Defect formation energy and maximum shift of a host atom for a set of point defects in crystals that contain hafnium

The data set covers 9 point defects in crystals that contain hafnium. For each of them the table gives the defect formation energy and maximum shift of a host atom, calculated with r2SCAN in the unnamed code.

```
crystal     crystal structure                                                                  defect  defect formation energy (eV)  max. shift of a host atom (Å)
ZrHf2Te2S4                  –                              Te-on-Hf antisite, sheet, cell of 36 atoms                         5.023                          0.106
Zr3Hf3N8                 Imm2                                       Hf interstitial, cell of 29 atoms                         1.310                          1.499
Hf2Ta3NbC6                 Pm                              Hf vacancy (site 2 of 2), cell of 23 atoms                         6.220                          0.102
Hf3As2S3                P-62m                                            Hf vacancy, cell of 23 atoms                         5.170                          0.648
Zr3HfC4                 Pm-3m                                            Zr vacancy, cell of 31 atoms                         9.458                          0.113
HfTaNb2C4                P4mm                                     Hf-on-Ta antisite, cell of 32 atoms                        -0.940                          0.045
HfTi3CN3                  R3m  Hf vacancy, +4.5% biaxial strain in the (0001) plane, cell of 31 atoms                         3.199                          0.116
Hf2TiCN2               I4/mmm                                             C vacancy, cell of 29 atoms                         1.836                          0.129
HfSn3SeS7                 R3m                               S vacancy (site 2 of 3), cell of 23 atoms                         1.590                          0.502
```

I find the highest defect formation energy for the Zr vacancy in Zr3HfC4 (9.458 eV) and the lowest defect formation energy for the Hf-on-Ta antisite in HfTaNb2C4 (-0.940 eV). Across this table, the defect formation energy shows no clear dependence on the maximum shift of a host atom.